**Results for crystals of three elements: Fermi velocity and density of states at the Fermi level**

The Fermi velocity and density of states at the Fermi level of 6 crystals of three elements are listed below. They were computed with FLEUR, using PBEsol. The geometry of each crystal was relaxed beforehand, using LDA. The mean atomic mass in the table was not calculated. It is taken from the formula.

```
crystal           mean Fermi velocity (×10⁵ m/s)  DOS at the Fermi level (states/eV per atom)  mean atomic mass (u)
Al2PdRu (P4/mmm)                            7.71                                         0.20                    65
Al2CuRu (P4/mmm)                            6.47                                         0.31                    55
Al2CoRu (P4/mmm)                            3.86                                         0.57                    53
Al2NiRu (P4/mmm)                            5.43                                         0.34                    53
ZrNbN2 (P4/mmm)                             9.09                                         0.41                    53
ZrNbN2 (P3m1)                               2.69                                         0.81                    53
```

In most cases, a higher density of states at the Fermi level goes with a lower mean atomic mass. Of all crystals in the table, ZrNbN2 (P3m1) has the highest density of states at the Fermi level, at 0.81 states/eV per atom. The lowest density of states at the Fermi level belongs to Al2PdRu, at 0.20 states/eV per atom.